### Table of basal-plane Drude plasma energy, basal-plane product of resistivity and mean free path and elastic constant C12 for crystals of two elements

We calculated the basal-plane Drude plasma energy, basal-plane product of resistivity and mean free path and elastic constant C12 of 12 crystals of two elements with r2SCAN. The calculations were run in the unnamed plane-wave code, and the results are collected in the table below.

```
crystal          basal-plane Drude plasma energy (eV)  basal-plane product of resistivity and mean free path (×10⁻¹⁶ Ω m²)  C12 (GPa)
TaN (wurtzite)                                   1.94                                                                 46.9        173
TaGa3 (I4/mmm)                                   2.45                                                                 47.4        110
LiHf2 (I4/mmm)                                   3.70                                                                 17.3         26
TaN (NiAs type)                                  5.01                                                                 15.5        241
CaCu5 (P6/mmm)                                   5.58                                                                 12.3         72
InPd3 (I4/mmm)                                   5.59                                                                 12.7        121
LaCu2 (P6/mmm)                                   5.64                                                                 10.0         82
Nb2W3 (R-3m)                                     6.57                                                                  9.5        183
AgRh3 (P4/mmm)                                   6.70                                                                  5.7        105
AlRh (P3m1)                                      7.06                                                                  5.8         98
TaNb (P4/nmm)                                    8.26                                                                  4.6        154
MgCu2 (P6/mmm)                                   8.80                                                                  7.4         86
```

Among these crystals the elastic constant C12 is highest for TaN (NiAs type) and lowest for LiHf2, with values of 241 GPa and 26 GPa. The basal-plane Drude plasma energy does not follow the elastic constant C12 in any clear way across the crystals listed. The 4 crystals that contain tantalum have a mean elastic constant C12 of 170 GPa. For the others the mean is 97 GPa.